Mean nearest-neighbour distance and surface energy in films with (11-20) faces from calculations

For 12 films with (11-20) faces, the mean nearest-neighbour distance and surface energy were calculated with SevenNet-0. The calculations were done in SevenNet. The table shows the results.

| crystal | crystal structure | film | mean nearest-neighbour distance (Å) | surface energy (J/m²) |
|---|---|---|---|---|
| Al2In3As4P(11-20) | R3m | 4.2 Å | 2.513 | 0.370 |
| Al2AsP(11-20) | R3m | 3.9 Å | 2.350 | 0.559 |
| LaOF(11-20) | R-3m | 4.0 Å | 2.288 | 0.668 |
| CrSi(11-20) | P6_3/mmc | 4.2 Å | 2.315 | 0.769 |
| Al3Cu(11-20) | R-3m | 7.1 Å | 2.548 | 0.834 |
| CoNiSi4(11-20) | R-3m | 9.4 Å | 2.286 | 0.989 |
| Zr4AlPb(11-20) | P-6m2 | 10.0 Å | 2.938 | 1.048 |
| LaAlO3(11-20) | R-3c | 5.4 Å | 1.949 | 1.065 |
| ZnCo3Si5(11-20) | P3m1 | 7.6 Å | 2.284 | 1.085 |
| Mg2ZnO3(11-20) | P-3m1 | 6.0 Å | 2.011 | 1.851 |
| ZrHfNbN3(11-20) | P3m1 | 6.3 Å | 2.112 | 1.861 |
| Ta2C(11-20) | R-3m | 6.2 Å | 2.115 | 3.022 |

Among these crystals, the mean nearest-neighbour distance is largest for Zr4AlPb(11-20), with 2.938 Å. It is smallest for LaAlO3(11-20), with 1.949 Å. The mean nearest-neighbour distance and the surface energy seem to move in opposite directions. There may be exceptions to this. Comparing Zr4AlPb(11-20) and LaOF(11-20) shows an exception. The mean nearest-neighbour distance is larger for Zr4AlPb(11-20) (2.938 Å) than for LaOF(11-20) (2.288 Å). The surface energy, however, is higher for Zr4AlPb(11-20) (1.048 J/m²) than for LaOF(11-20) (0.668 J/m²). ZrHfNbN3(11-20) and Ta2C(11-20) have nearly the same mean nearest-neighbour distance, 2.112 Å and 2.115 Å. Their surface energy, however, is clearly different: 1.861 J/m² against 3.022 J/m².